Density and lattice parameter a of crystals of space group P6_3/mmc that contain arsenic

This table holds calculated density and lattice parameter a for 8 crystals of space group P6_3/mmc that contain arsenic. The method was WC, run in SIESTA. One column is different: the mean atomic mass is taken from the formula, not from the calculations.

| crystal | mean atomic mass (u) | density (g/cm³) | a (Å) |
|---|---|---|---|
| BaAgAs | 107 | 6.6 | 4.603 |
| NaAuAs | 98 | 7.3 | 4.359 |
| MoAs | 85 | 8.8 | 3.332 |
| ZrAs | 83 | 6.9 | 3.797 |
| NaAgAs | 69 | 5.9 | 4.664 |
| NaCuAs | 54 | 4.4 | 4.040 |
| Na3As | 36 | 2.4 | 5.073 |
| Li3As | 24 | 2.5 | 4.372 |

Of all the crystals here, Na3As has the largest lattice parameter a: 5.073 Å. At the other end sits MoAs, with 3.332 Å. Crystals with a larger lattice parameter a tend to have a lower density. The rule is not strict. Compare BaAgAs and NaCuAs. BaAgAs has the larger lattice parameter a, 4.603 Å against 4.040 Å. But its density, 6.6 g/cm³, is higher than the 4.4 g/cm³ of NaCuAs. 4 crystals in the table contain sodium. Their mean lattice parameter a is 4.534 Å. The rest average 4.026 Å. NaAuAs has a lattice parameter a of 4.359 Å, and Li3As one of 4.372 Å. That is nearly the same. Yet the density is 7.3 g/cm³ for NaAuAs and 2.5 g/cm³ for Li3As. Going down a group gives no steady trend here: NaCuAs 4.040 Å, NaAgAs 4.664 Å, NaAuAs 4.359 Å. The lattice parameter a does not rise or fall all the way.